# Effective electron mass and band gap of crystals of space group Cm

Using r2SCAN in the unnamed code, we computed the effective electron mass and band gap of 16 crystals of space group Cm. The table summarizes what came out. Before these calculations, all structures had been relaxed with PBE.

\begin{tabular}{lrr}
\hline
crystal & electron mass (mₑ) & band gap (eV) \\
\hline
Sc2Al3BN6 & 0.81 & 2.989 \\
Na4SiGeS5O & 0.58 & 2.637 \\
Al2SiGeO7 & 0.45 & 4.169 \\
Y2ScAlN4 & 0.39 & 2.265 \\
Mg2Al3InO8 & 0.35 & 3.520 \\
Ga2SiGeO7 & 0.33 & 3.154 \\
MgZnAl3InO8 & 0.33 & 3.169 \\
Zn2Al3InO8 & 0.31 & 2.639 \\
In2SiGeO7 & 0.31 & 2.861 \\
Al3Ga2BN6 & 0.30 & 3.744 \\
Al2Ga3InN6 & 0.20 & 2.076 \\
Al2GaAs3 & 0.17 & 1.488 \\
Cd5Se2S3 & 0.12 & 1.192 \\
AlGa2In3N6 & 0.11 & 0.915 \\
MgZn3Cd2Hg2Se8 & 0.09 & 0.860 \\
GaAlSb2 & 0.09 & 0.628 \\
\hline
\end{tabular}

- For Al2SiGeO7 0.45 mₑ, Ga2SiGeO7 0.33 mₑ, In2SiGeO7 0.31 mₑ, where only one element changes down a group of the periodic table, the effective electron mass decreases throughout.
- The table shows a positive tendency between effective electron mass and band gap. A larger effective electron mass mostly comes with a larger band gap.
- Na4SiGeS5O and Al3Ga2BN6 go against this tendency. The effective electron mass of Na4SiGeS5O (0.58 mₑ) is larger than that of Al3Ga2BN6 (0.30 mₑ), yet its band gap (2.637 eV) is smaller than the band gap of Al3Ga2BN6 (3.744 eV).
- Averaged over the 6 crystals that contain gallium, the effective electron mass is 0.20 mₑ, compared with 0.37 mₑ for the remaining crystals.